Computed densities of states near the Fermi level for crystals that contain zirconium

The densities of states near the Fermi level given here for 14 crystals that contain zirconium are results of LDA calculations run in SIESTA. Before these calculations, the structures were relaxed with PBE. The mean atomic mass follows from the chemical formula alone.

```
crystal            mean atomic mass (u)  DOS within 0.2 eV of the Fermi level (states/eV per atom)
ZrHfN2 (P-6m2)                     74.4                                                      0.267
ZrHf2CN2 (Imm2)                    81.4                                                      0.269
ZrTa4C5 (C2/m)                     87.5                                                      0.289
ZrTa2C3 (Immm)                     81.5                                                      0.294
ZrHfN2 (C2/m)                      74.4                                                      0.307
ZrTiN2 (R-3m)                      41.8                                                      0.399
ZrTi2N3 (Immm)                     38.2                                                      0.415
ZrNb2Ru2N5 (Imm2)                  54.9                                                      0.522
Zr2Si3Sn2C3 (R3m)                  54.0                                                      0.529
ZrZn2AuPd4 (R-3m)                 105.6                                                      0.542
Zr2Si3Ge3C2 (R3m)                  50.9                                                      0.616
MgZr2TiBi2 (Immm)                 112.1                                                      0.677
ZrNiCu (P-62m)                     71.2                                                      0.743
ZrRu3B2 (P6/mmm)                   69.3                                                      0.822
```

Within this table, the mean atomic mass cannot be read from the density of states near the Fermi level. The highest density of states near the Fermi level in the table belongs to ZrRu3B2, at 0.822 states/eV per atom, and the lowest to ZrHfN2 (P-6m2), at 0.267 states/eV per atom. Crystals that contain hafnium, 3 in number, have a mean density of states near the Fermi level of 0.281 states/eV per atom, while the rest average 0.532 states/eV per atom.